This memo covers 7 crystals that contain tin. For each, volume per atom, effective hole mass and effective electron mass were calculated with revPBE+D3(BJ), using SIESTA 5.4.2.

```
crystal              volume per atom (Å³)  hole mass (mₑ)  electron mass (mₑ)
MgSnO2 (P2_1/m)                    15.685           1.052                0.62
Cs2SnPbIBr5 (Pmmm)                 41.572           0.093                0.16
SnO2 (rutile)                      12.752           1.503                0.14
Cs2SnPbI5Br (Pmmm)                 46.774           0.072                0.12
Cs2SnPbI4Br2 (Pmmm)                45.447           0.066                0.11
Cs2SnPbI6 (P4/mmm)                 47.876           0.059                0.11
ZnSnN2 (Pna2_1)                    13.728           0.170                0.05
```

Crystals with a larger effective hole mass mostly have a smaller volume per atom. The trend fails for MgSnO2 and ZnSnN2. Of the two, MgSnO2 has the larger effective hole mass, at 1.052 mₑ against 0.170 mₑ. Yet its volume per atom of 15.685 Å³ is larger than the 13.728 Å³ of ZnSnN2. Cs2SnPbI6 has the largest volume per atom in the table, at 47.876 Å³. SnO2 has the smallest, at 12.752 Å³. Mean volume per atom: 45.417 Å³ for the 4 crystals that contain lead, 14.055 Å³ for the rest.